Films with (100) faces, calculated ionisation energy and electron affinity

For 12 films with (100) faces, the ionisation energy and electron affinity were computed at the rev-vdW-DF2 level in CP2K and are listed here. The crystal structures had been relaxed with PBEsol before these calculations.

<table>
<tr><th>crystal</th><th>crystal structure</th><th>film</th><th>ionisation energy (eV)</th><th>electron affinity (eV)</th></tr>
<tr><td>MgScSe2I(100)</td><td>I-4m2</td><td>4.3 Å</td><td>5.30</td><td>3.62</td></tr>
<tr><td>GaInS2(100)</td><td>Pmn2_1</td><td>5.7 Å</td><td>5.56</td><td>4.73</td></tr>
<tr><td>Sc3In2N5(100)</td><td>C2/m</td><td>9.3 Å</td><td>3.97</td><td>3.91</td></tr>
<tr><td>Si3Ge2C(100)</td><td>I-4m2</td><td>3.6 Å</td><td>4.50</td><td>4.36</td></tr>
<tr><td>ZrHfO4(100)</td><td>Pmmn</td><td>7.1 Å</td><td>6.15</td><td>2.66</td></tr>
<tr><td>SiGe(100)</td><td>Iba2</td><td>10.2 Å, H-capped</td><td>4.27</td><td>4.17</td></tr>
<tr><td>Cu2GeTe3(100)</td><td>Imm2</td><td>4.3 Å</td><td>4.56</td><td>4.08</td></tr>
<tr><td>In5As4P(100)</td><td>I-4</td><td>19.1 Å</td><td>4.52</td><td>3.97</td></tr>
<tr><td>Cd5TeSe2S2(100)</td><td>Imm2</td><td>6.4 Å</td><td>5.74</td><td>4.16</td></tr>
<tr><td>LiBiTeSe(100)</td><td>Pmn2_1</td><td>8.9 Å</td><td>5.00</td><td>4.33</td></tr>
<tr><td>BaSrCu2O3(100)</td><td>–</td><td>13 Å, Sr at the surface</td><td>4.11</td><td>2.48</td></tr>
<tr><td>Ti2SeS(100)</td><td>Imm2</td><td>6.6 Å</td><td>4.07</td><td>4.01</td></tr>
</table>

Of the crystals in the table, GaInS2(100) had the largest electron affinity (4.73 eV) and BaSrCu2O3(100) the smallest electron affinity (2.48 eV). No clear trend linked the ionisation energy to the electron affinity in this set of crystals. Although their ionisation energies were close, 4.11 eV for BaSrCu2O3(100) and 4.07 eV for Ti2SeS(100), the electron affinity differed clearly: 2.48 eV against 4.01 eV.